**Maximum gap near the Fermi level and distance to the site's neighbours of phosphorus-doped crystals that contain sulfur**

For 17 phosphorus-doped crystals that contain sulfur, maximum gap near the Fermi level and distance to the site's neighbours were calculated with PBE+D3(BJ) using VASP. The results are tabulated below.

| crystal | crystal structure | defect | max. gap near the Fermi level (eV) | mean distance to neighbours (Å) |
|---|---|---|---|---|
| Ga4TeSe2S | P3m1 | P-doped, cell of 32 atoms | 0.34 | 2.32 |
| Ga2In2Se3S | P3m1 | P-doped, cell of 32 atoms | 0.21 | 2.38 |
| W3MoSe4S4 | P-6m2 | P-doped, cell of 36 atoms | 0.46 | 2.40 |
| MoSeS | P-3m1 | P-doped, cell of 24 atoms | 0.45 | 2.41 |
| WMoSeS3 | Pm | P-doped, cell of 24 atoms | 0.46 | 2.41 |
| WSeS | P-3m1 | P-doped, cell of 24 atoms | 0.33 | 2.41 |
| MoS2 | P6_3/mmc | P-doped, +1.5% biaxial strain in the (0001) plane, cell of 24 atoms | 0.30 | 2.42 |
| WS2 | P6_3/mmc | P-doped, cell of 24 atoms | 0.61 | 2.42 |
| WMoTe2S2 | P3m1 | P-doped, cell of 24 atoms | 0.36 | 2.44 |
| Mo2TeSe2S | P3m1 | P-doped, cell of 36 atoms | 0.25 | 2.44 |
| Hf3SeS5 | P3m1 | P-doped, cell of 36 atoms | 0.30 | 2.53 |
| HfSeS | P3m1 | P-doped, cell of 27 atoms | 0.42 | 2.54 |
| Hf2SeS3 | P3m1 | P-doped, cell of 24 atoms | 0.31 | 2.57 |
| HfS2 | CdI2 type | P-doped, +1.6% biaxial strain in the (0001) plane, cell of 27 atoms | 0.62 | 2.57 |
| ZrHfSeS3 | P3m1 | P-doped, cell of 24 atoms | 0.35 | 2.57 |
| SnS2 | P6_3mc | P-doped, cell of 24 atoms | 0.37 | 2.59 |
| SnSeS | P3m1 | P-doped, cell of 27 atoms | 0.34 | 2.63 |

Across these crystals, the distance to the site's neighbours gives no clear indication of the maximum gap near the Fermi level.